We report the volume per atom and band gap of 10 crystals of space group C2/m that contain oxygen, calculated at the PBEsol level with VASP.

```
crystal     volume per atom (Å³)  band gap (eV)
Sc2Sn2O7                   14.39           2.80
Ba2TaBiO6                  15.67           2.38
TaNO                       13.43           2.19
Mg2GeSn2O8                 12.51           1.71
InBiO3                     14.80           1.59
LiCu7O4                    12.53           0.92
Fe2N2O7                     9.02           0.00
Li3TaCo2O6                  9.31           0.00
Li3NbV3O8                   9.49           0.00
HfV3O8                     10.33           0.00
```

Crystals with a larger band gap tend to have a larger volume per atom as well. TaNO and InBiO3 go against this trend: TaNO has the larger band gap of the two (2.19 eV against 1.59 eV), yet its volume per atom is smaller (13.43 Å³ against 14.80 Å³). On average, the volume per atom is 10.44 Å³ for the 3 crystals that contain lithium and 12.88 Å³ for the others.

Calculations of this kind do not show whether all of these crystals can be made, and some of them exist only on paper.